## Computed densities of states near the Fermi level for a set of crystals that contain tin

For 14 crystals that contain tin, the densities of states near the Fermi level listed here were calculated with r2SCAN, using VASP 6.6.1. All structures had first been relaxed with PBE. Only the mean atomic mass was not calculated, since it follows directly from the formula.

```
crystal         structure  mean atomic mass (u)  DOS within 0.2 eV of the Fermi level (states/eV per atom)
InAuSn3                Cc                 133.6                                                      0.400
SrTiNbSnO6          F-43m                  44.3                                                      0.260
Li4Au2SnPb            R3m                  93.5                                                      0.248
SiSn2C               P3m1                  69.4                                                      0.129
Si5Sn2Pb             Cmm2                  73.1                                                      0.050
GeSn                 R-3m                  95.7                                                      0.154
Si4GeSnC4            P3m1                  35.2                                                      0.128
Li2Au2Sn2Sb3As       Fmm2                 108.5                                                      0.168
GeSnPb8               R3m                 184.9                                                      0.267
Cu6SnSb              Pmm2                  77.7                                                      0.209
CuAuSn2             P-3m1                 124.5                                                      0.320
SnPb                I-4m2                 163.0                                                      0.534
ZnSnO2              P-6m2                  54.0                                                      0.175
Si5SnC2                Cm                  35.4                                                      0.056
```

The density of states near the Fermi level ranges from 0.050 states/eV per atom for Si5Sn2Pb to 0.534 states/eV per atom for SnPb. In general, a higher mean atomic mass goes together with a higher density of states near the Fermi level, though not in every case. For GeSn, the mean atomic mass of 95.7 u exceeds the 44.3 u of SrTiNbSnO6, yet its density of states near the Fermi level is lower, 0.154 states/eV per atom against 0.260 states/eV per atom, contrary to the trend. Splitting the table, the 4 crystals that contain silicon average 0.091 states/eV per atom in density of states near the Fermi level, and the rest 0.274 states/eV per atom.